Minimum direct gaps computed for crystals of space group R3m

This table lists the minimum direct gaps of 9 crystals of space group R3m, calculated with revPBE in Quantum ESPRESSO 7.5. Prior to these calculations, all structures had been relaxed using PBE+D3(BJ). Mean atomic masses are derived from the formulas and do not depend on the calculations.

| crystal | minimum direct gap (eV) | mean atomic mass (u) |
|---|---|---|
| BiSbTeSe2 | 0.3 | 123 |
| YVBr2N2 | 1.2 | 55 |
| InSbTeSe2 | 0.3 | 104 |
| LaYGeI2 | 0.4 | 111 |
| GaInS2 | 1.0 | 62 |
| GaInSe2 | 0.4 | 86 |
| Ti2BrN2Cl | 1.3 | 40 |
| ScSbTeSe2 | 0.7 | 90 |
| GaInSeS | 0.7 | 74 |

For the 5 crystals that contain selenium, the minimum direct gap averages 0.5 eV. The other crystals average 1.0 eV. In general, a higher mean atomic mass is accompanied by a smaller minimum direct gap, with some exceptions. LaYGeI2 and InSbTeSe2 run against the tendency: with a mean atomic mass of 111 u against 104 u, LaYGeI2 has the higher mean atomic mass, whereas its minimum direct gap, 0.4 eV against 0.3 eV, is larger.